Mean nearest-neighbour distance and density of crystals that contain iron, calculated

We calculated mean nearest-neighbour distance and density for 8 crystals that contain iron. The runs used EAM in LAMMPS 22 Jul 2025. Results are in the table. Unlike the other columns, mean atomic mass is not a calculated value. It is set by the formula.

```
crystal,structure,mean atomic mass (u),mean nearest-neighbour distance (Å),density (g/cm³)
Fe3Co5Pt8,Amm2,126.4,2.61,16.3
FeAg3,Cu3Au type,94.9,2.83,9.8
FeCo2NiPd4,Pm,82.3,2.59,10.3
Fe9CoPt2,P2/m,79.3,2.45,11.4
FeMo,P4/mmm,75.9,2.59,9.2
FeCo3Ni3Pd,P4mm,64.4,2.51,9.2
FeCu2,fluorite,61.0,2.43,6.8
FeCo5,P-62m,58.4,2.50,8.7
```

- The mean nearest-neighbour distance of FeAg3 is the largest in the set (2.83 Å). The mean nearest-neighbour distance of FeCu2 is the smallest (2.43 Å).
- The trend is positive. Crystals whose mean atomic mass is higher usually show a larger mean nearest-neighbour distance.
- Compare Fe9CoPt2 and FeCo3Ni3Pd. Mean atomic mass: 79.3 u and 64.4 u. Mean nearest-neighbour distance: 2.45 Å and 2.51 Å. So Fe9CoPt2 has the higher mean atomic mass but the smaller mean nearest-neighbour distance.